### Crystals that contain silicon: elastic constant C11 and volume per atom

Each row of the table belongs to one of 8 crystals that contain silicon and shows its elastic constant C11 and volume per atom, as GPAW calculates them with PBE.

| crystal | structure | C11 (GPa) | volume per atom (Å³) |
|---|---|---|---|
| Si3Sn | P3m1 | 129.2 | 24.0 |
| GaAgSi | half-Heusler | 82.5 | 19.1 |
| SiO2 | rutile | 385.5 | 8.1 |
| Si3GeC4 | P3m1 | 457.6 | 11.0 |
| W2Si3Ge | P4mm | 392.6 | 14.1 |
| SiSe2 | I-42d | 39.2 | 27.5 |
| TiSiO4 | F-43m | 133.8 | 21.1 |
| SiPbC2 | R3m | 268.7 | 14.3 |

Crystals with a larger volume per atom mostly have a lower elastic constant C11. Compare Si3Sn with GaAgSi: the volume per atom is 24.0 Å³ for Si3Sn and 19.1 Å³ for GaAgSi, while the elastic constant C11 is 129.2 GPa and 82.5 GPa. So the crystal with the larger volume per atom here has the higher elastic constant C11. The lowest elastic constant C11 belongs to SiSe2 (39.2 GPa), the highest elastic constant C11 to Si3GeC4 (457.6 GPa).